### Calculated band gaps on the k-point mesh for crystals that contain oxygen

This log entry collects the band gaps on the k-point mesh of 12 crystals that contain oxygen, calculated at the r2SCAN level in VASP 6.6.1. Relaxation of the structures was done separately, with PBE+U, ahead of these runs. Gaps under 0.1 eV are given as zero. Mean atomic mass comes from the chemical formula, not from the calculations.

| crystal | mean atomic mass (u) | gap on the k-point mesh (eV) |
|---|---|---|
| Ca2LaVO6 (P2_1/c) | 36.60 | 1.79 |
| RbNiGe3O8 (C2) | 37.70 | 1.64 |
| Cs2Li3CoO4 (Ibam) | 40.96 | 0.83 |
| CdCoRhO4 (Pnma) | 48.32 | 0.77 |
| MnCrSbO6 (P4_2nm) | 36.08 | 0.55 |
| CrGe9O20 (C2/m) | 34.19 | 0.47 |
| KYV2O7 (P4/mmm) | 31.08 | 0.25 |
| MgZn4Co3O8 (P3m1) | 36.91 | 0.23 |
| NaMnSiO4 (Pnma) | 24.29 | 0.22 |
| Cr8AgO13 (R-3) | 33.26 | 0.00 |
| Na2NiO2F (P-3m1) | 25.94 | 0.00 |
| Ti7Mn2Ag2O19 (C2/m) | 32.16 | 0.00 |

There is a general tendency for a larger band gap on the k-point mesh to come with a higher mean atomic mass. Not every pair follows the tendency. The band gap on the k-point mesh of Ca2LaVO6 is larger than that of CdCoRhO4 (1.79 eV versus 0.77 eV), while its mean atomic mass of 36.60 u is lower than the 48.32 u of CdCoRhO4. Not all of these crystals are known to be makeable, and calculations like these cannot tell. Some are paper crystals only.